The table below lists the lattice parameter c and lattice parameter b of 7 crystals of space group P1 that contain nickel, calculated with PBE in VASP. The mean atomic mass requires no calculation, since it is determined by the formula alone.

```
crystal        c (Å)  b (Å)  mean atomic mass (u)
Co2Ni2Si3Ge     6.36  5.883                    49
Co2Ni2SiGe3     6.59  5.952                    60
Mn3Cr3Ni16Si7   7.83  7.829                    50
MnBeFeNi        6.57  6.475                    45
ZrHfNbNiSi4     7.52  6.615                    67
Ni4SbAsP2S4     5.72  5.704                    52
Ni2PtRuSi2Ge2   6.58  6.245                    77
```

For most pairs of crystals, the one with the larger lattice parameter c also has the larger lattice parameter b. The comparison of Co2Ni2SiGe3 with MnBeFeNi departs from the trend: the lattice parameter c is 6.59 Å for Co2Ni2SiGe3 and 6.57 Å for MnBeFeNi, but the lattice parameter b is 5.952 Å and 6.475 Å, so Co2Ni2SiGe3 has the smaller value. The lattice parameter c ranges from 5.72 Å for Ni4SbAsP2S4 to 7.83 Å for Mn3Cr3Ni16Si7.